### Calculated maximum shift of a host atom and defect formation energy of point defects in crystals that contain silicon

We calculate the maximum shift of a host atom and defect formation energy of 9 point defects in crystals that contain silicon with MACE-MPA-0, using MACE, and collect the results in the table below.

```
crystal	crystal structure	defect	max. shift of a host atom (Å)	defect formation energy (eV)
Si4Ge3C	P-43m	Si-on-C antisite, cell of 32 atoms	0.34	-1.012
Ge2SiN4	Cc	Li interstitial, cell of 29 atoms	0.21	1.067
Ta3Ni2Si	Fd-3m	Ta-on-Ni antisite, cell of 24 atoms	0.14	1.340
Ca3LaSi8	P-4m2	Ca vacancy (site 2 of 2), cell of 23 atoms	0.06	2.624
Si5GeN8	Pm	N vacancy (site 6 of 8), cell of 27 atoms	0.12	4.681
Si3SnC4	P-43m	Sn interstitial, cell of 33 atoms	2.19	6.707
Si3Ge3N8	P-6	N-on-Ge antisite, cell of 28 atoms	0.35	7.457
ZnSiO3	R32	Si vacancy, cell of 39 atoms	0.34	10.370
SiSn3O8	Cmmm	Sn vacancy (site 2 of 2), cell of 23 atoms	0.16	10.808
```

The maximum shift of a host atom is largest for the Sn interstitial in Si3SnC4, at 2.19 Å, and smallest for the Ca vacancy in Ca3LaSi8, at 0.06 Å. For these crystals, knowing the defect formation energy tells us little about the maximum shift of a host atom.

The defects are neutral, and their energies refer to atoms exchanged with the pure elements.